### Crystals of space group Fd-3m that contain oxygen: calculated density and mean nearest-neighbour distance

Below are 7 crystals of space group Fd-3m that contain oxygen. Their density and mean nearest-neighbour distance come from PET-MAD-S 1.6+D3(BJ) calculations carried out in UPET 0.3.1.

| crystal | density (g/cm³) | mean nearest-neighbour distance (Å) |
|---|---|---|
| SiO2 | 1.975 | 1.6006 |
| GeO2 | 2.817 | 1.7109 |
| SnO2 | 2.945 | 1.9036 |
| La2Ti2O7 | 5.747 | 2.0582 |
| VAgO3 | 5.803 | 1.9836 |
| AgNbO3 | 5.897 | 2.1035 |
| La2Sn2O7 | 6.811 | 2.1406 |

The mean nearest-neighbour distance ranges from 1.6006 Å for SiO2 to 2.1406 Å for La2Sn2O7. Comparing any two crystals, the one with the larger mean nearest-neighbour distance usually has the higher density too. For La2Ti2O7 and VAgO3, the mean nearest-neighbour distance is 2.0582 Å and 1.9836 Å, and the density is 5.747 g/cm³ and 5.803 g/cm³. Here the crystal with the larger mean nearest-neighbour distance has the lower density, against the tendency. Along SiO2 1.6006 Å, GeO2 1.7109 Å, SnO2 1.9036 Å, where one element is replaced by the next in its group, the mean nearest-neighbour distance grows step by step.